Here are the distance to the site's neighbours and substitution energy I got for 11 antimony-doped crystals that contain tin. All values were calculated in the unnamed code with r2SCAN.

```
crystal	crystal structure	defect	mean distance to neighbours (Å)	substitution energy (eV)
SnPb5Te4S2	Pm	Sb-doped, cell of 24 atoms	3.136	1.7
Ge2Sn4Te3Se3	Pm	Sb-doped, cell of 24 atoms	3.017	0.6
Ir5Sn7	I4mm	Sb-doped, cell of 36 atoms	2.996	0.1
GeSn	P-3m1	Sb-doped, cell of 36 atoms	2.803	0.1
ZrSnSe4	–	Sb-doped, sheet, cell of 36 atoms	2.723	0.5
CoCu2SnS4	I-42m	Sb-doped, cell of 32 atoms	2.649	2.6
Ge7Sn	Amm2	Sb-doped, cell of 32 atoms	2.638	0.6
Si7Sn	R3	Sb-doped, cell of 32 atoms	2.623	0.3
Si2GeSn	P-6m2	Sb-doped, cell of 32 atoms	2.621	0.4
Si2Ge3Sn	Cm	Sb-doped, cell of 36 atoms	2.616	0.9
TiSnS4	Imma	Sb-doped, cell of 36 atoms	2.573	0.7
```

In terms of distance to the site's neighbours, Sb-doped SnPb5Te4S2 was at the top with 3.136 Å and Sb-doped TiSnS4 at the bottom with 2.573 Å. There was no clear trend between the substitution energy and the distance to the site's neighbours in this set. The 3 crystals that contain silicon had a mean distance to the site's neighbours of 2.620 Å, against 2.817 Å for the rest. For the defect energies, the defects were neutral and atoms were exchanged with the pure elements.